For 11 platinum vacancies in crystals that contain platinum, the maximum shift of a host atom, outward shift of the neighbours and defect formation energy were calculated with r2SCAN, using VASP. The values are given in the table below.

| crystal | crystal structure | defect | max. shift of a host atom (Å) | mean outward shift of neighbours (Å) | defect formation energy (eV) |
|---|---|---|---|---|---|
| Nb3Pt | Pm-3n | Pt vacancy, cell of 31 atoms | 0.1 | -0.043 | 3.065 |
| PtSn | NiAs type | Pt vacancy, cell of 31 atoms | 0.1 | -0.055 | 0.260 |
| Pt2MoSi3 | Pmc2_1 | Pt vacancy (5-fold site), cell of 23 atoms | 0.2 | -0.077 | 2.631 |
| AuPt | R-3m | Pt vacancy, cell of 31 atoms | 0.1 | -0.036 | 1.285 |
| SrPtAs | P6_3/mmc | Pt vacancy, cell of 23 atoms | 0.1 | 0.068 | 1.177 |
| Pt7Sb | Fm-3m | Pt vacancy (next to 10 Pt and 2 Sb), cell of 31 atoms | 0.2 | -0.071 | 0.309 |
| BaPtSb | P-6m2 | Pt vacancy, cell of 23 atoms | 0.0 | 0.029 | 1.180 |
| Al2Pt | antifluorite | Pt vacancy, cell of 47 atoms | 0.0 | 0.013 | 0.973 |
| Li2PtH4 | I4/mmm | Pt vacancy, cell of 27 atoms | 1.1 | -0.362 | 3.027 |
| PtP2 | Pa-3 | Pt vacancy, cell of 23 atoms | 0.1 | -0.053 | 4.487 |
| Cu5Pt | Cmmm | Pt vacancy, cell of 35 atoms | 0.1 | -0.055 | 1.831 |

Of the crystals listed, the Pt vacancy in SrPtAs has the largest outward shift of the neighbours, at 0.068 Å, and the Pt vacancy in Li2PtH4 the smallest, at -0.362 Å. Crystals with a larger outward shift of the neighbours mostly have a smaller maximum shift of a host atom. The Pt vacancy in SrPtAs and the Pt vacancy in Al2Pt run against this tendency. Although the Pt vacancy in SrPtAs has the larger outward shift of the neighbours (0.068 Å, compared with 0.013 Å for the Pt vacancy in Al2Pt), its maximum shift of a host atom of 0.1 Å is larger than the 0.0 Å of the Pt vacancy in Al2Pt.